Below are 19 crystals of 5 elements. Their band gap and shear modulus come from calculations with PBEsol, run in the unnamed code.

| crystal | band gap (eV) | shear modulus (GPa) |
|---|---|---|
| BaGaBO3F2 (P-62c) | 5.2 | 39.97 |
| Sr3TaAl3Si2O14 (P321) | 4.7 | 52.19 |
| LaYSiGeO7 (P1) | 4.3 | 40.10 |
| Na3LiAgBr2Cl3 (Imm2) | 2.7 | 13.48 |
| RbLiTaNbO6 (R3m) | 2.6 | 44.64 |
| BaSrHfTiO6 (P4/nmm) | 1.9 | 109.40 |
| Sc2Zn2GaInO8 (Cm) | 1.8 | 47.37 |
| KNaAlGaTe4 (I222) | 0.8 | 13.22 |
| Al3InSb2AsP (Cm) | 0.7 | 31.65 |
| AlGa2In3As2P4 (Cm) | 0.7 | 37.01 |
| Cs2InAgBrCl5 (I4mm) | 0.6 | 11.80 |
| Al3GaInBP6 (Cm) | 0.4 | 47.37 |
| Ti3Al3CoIr2Ru3 (Imm2) | 0.0 | 136.24 |
| BeCu2GeTe2Se2 (C2) | 0.0 | 30.90 |
| MnCoNi4Pt2Mo8 (I4/mmm) | 0.0 | 127.02 |
| Ba2Na4SrCaBi4 (C2/m) | 0.0 | 18.41 |
| CuAgHgSiTe4 (I-4) | 0.0 | 18.28 |
| Sr3ZrTiRuO9 (P3m1) | 0.0 | 96.06 |
| BaSrTiNbO6 (F-43m) | 0.0 | 105.07 |

For the shear modulus, the two ends of the range are Ti3Al3CoIr2Ru3 and Cs2InAgBrCl5. Ti3Al3CoIr2Ru3 sits at the top with 136.24 GPa, and Cs2InAgBrCl5 sits at the bottom with 11.80 GPa. The shear modulus and the band gap show no clear relation in this table. It helps to look at a subset. Among the crystals, 4 contain titanium. Their mean shear modulus is 111.69 GPa, against 38.23 GPa for the remaining ones.

PBEsol usually gives band gaps that are smaller than those found by measurement.